The table below lists the density and lattice parameter a of 6 crystals of space group P-43m that contain hydrogen, which we calculate with PBE in VASP 6.6.1.

```json
[
  {"crystal": "Zn4H", "density (g/cm³)": 6.6, "a (Å)": 4.0424},
  {"crystal": "In4H3", "density (g/cm³)": 5.8, "a (Å)": 5.1111},
  {"crystal": "RuH4Cl", "density (g/cm³)": 3.1, "a (Å)": 4.2137},
  {"crystal": "H4BrN", "density (g/cm³)": 2.4, "a (Å)": 4.0705},
  {"crystal": "ScH5", "density (g/cm³)": 1.7, "a (Å)": 3.6238},
  {"crystal": "AlH5", "density (g/cm³)": 1.3, "a (Å)": 3.4665}
]
```

The table shows a general tendency for the lattice parameter a to increase along with the density, although not in every case. Zn4H and RuH4Cl go against this tendency: Zn4H has the higher density (6.6 g/cm³ against 3.1 g/cm³), yet its lattice parameter a is smaller (4.0424 Å against 4.2137 Å). The lattice parameter a is largest for In4H3, at 5.1111 Å, and smallest for AlH5, at 3.4665 Å.